### Crystals of three elements compared by minimum direct gap, effective electron mass and effective hole mass

The table collects PBE+D3 results from GPAW 26.7.0 for the minimum direct gap, effective electron mass and effective hole mass of 15 crystals of three elements. The structures come from a prior relaxation with PBE. Unlike the other columns, the mean atomic mass comes directly from the formula rather than from the calculations.

```
crystal	minimum direct gap (eV)	electron mass (mₑ)	hole mass (mₑ)	mean atomic mass (u)
CuAgCl2 (P3m1)	0.32	0.202	0.832	60.6
Al2SbAs (R3m)	0.37	0.083	0.176	62.7
Au2PbS3 (Cc)	0.38	0.357	0.393	116.2
Al5AgSe8 (F-43m)	0.42	0.088	0.738	62.5
Ga2InN3 (P6_3mc)	0.48	0.078	0.248	49.4
CsKTe3 (Cmc2_1)	0.52	0.632	0.973	111.0
Ga3InP4 (Pm)	0.94	0.113	0.222	56.0
MgSiP2 (I-42d)	1.41	0.348	0.331	28.6
MgZnSe2 (P3m1)	1.56	0.131	0.349	61.9
ZnHg2S3 (C2)	1.61	0.455	0.815	93.8
Na2LiS3 (Amm2)	1.62	0.352	0.930	24.8
SiGeS4 (P2_1)	1.90	1.264	1.600	38.2
SnC2O6 (C222)	2.15	0.620	2.496	26.5
Ga3AlN4 (Pm)	2.31	0.200	0.478	36.5
Si5SnC6 (P3m1)	2.54	0.466	0.617	27.6
```

The effective hole mass ranges from 0.176 mₑ for Al2SbAs to 2.496 mₑ for SnC2O6. The data show a broad trend in which the effective electron mass is larger where the effective hole mass is larger. The tendency does not hold for Al5AgSe8 and MgSiP2. With an effective hole mass of 0.738 mₑ, Al5AgSe8 exceeds MgSiP2 (0.331 mₑ) in this respect, but its effective electron mass of 0.088 mₑ is smaller than that of MgSiP2, which is 0.348 mₑ. The comparison of CuAgCl2 with Au2PbS3 yields another exception. Here CuAgCl2 shows the larger effective hole mass, 0.832 mₑ against 0.393 mₑ, and nonetheless its effective electron mass is smaller, 0.202 mₑ against 0.357 mₑ. The 3 crystals that contain gallium have a mean effective hole mass of 0.316 mₑ, and the others one of 0.854 mₑ.